Here we collect the Fermi velocity, lattice parameter a and formation energy of 9 crystals of the CsCl type. Every value was calculated with LDA, using Quantum ESPRESSO 7.5.

```
crystal,mean Fermi velocity (×10⁵ m/s),a (Å),formation energy (eV/atom)
SiSn,13.657,3.432,0.4149
NiSn,6.167,3.124,-0.0201
ScNi,5.972,3.080,-0.5248
NiPt,3.285,2.917,-0.0025
FePt,2.997,2.980,0.0397
FePd,2.755,2.966,0.1537
FeNi,2.472,2.770,0.1324
TiCu,2.281,3.000,-0.0491
FeSi,1.673,2.709,-0.6891
```

- The lattice parameter a ranges from 2.709 Å for FeSi up to 3.432 Å for SiSn.
- As a rule of thumb, the lattice parameter a tends to be larger where the Fermi velocity is higher. There are exceptions.
- NiPt goes against this: its Fermi velocity is higher than that of TiCu (3.285 ×10⁵ m/s against 2.281 ×10⁵ m/s), yet its lattice parameter a is smaller (2.917 Å against 3.000 Å).
- On average, the lattice parameter a is 2.856 Å for the 4 crystals that contain iron and 3.111 Å for the rest.
- FeNi 2.770 Å, FePd 2.966 Å, FePt 2.980 Å: along this series, where one element moves down its group, the lattice parameter a rises at every step.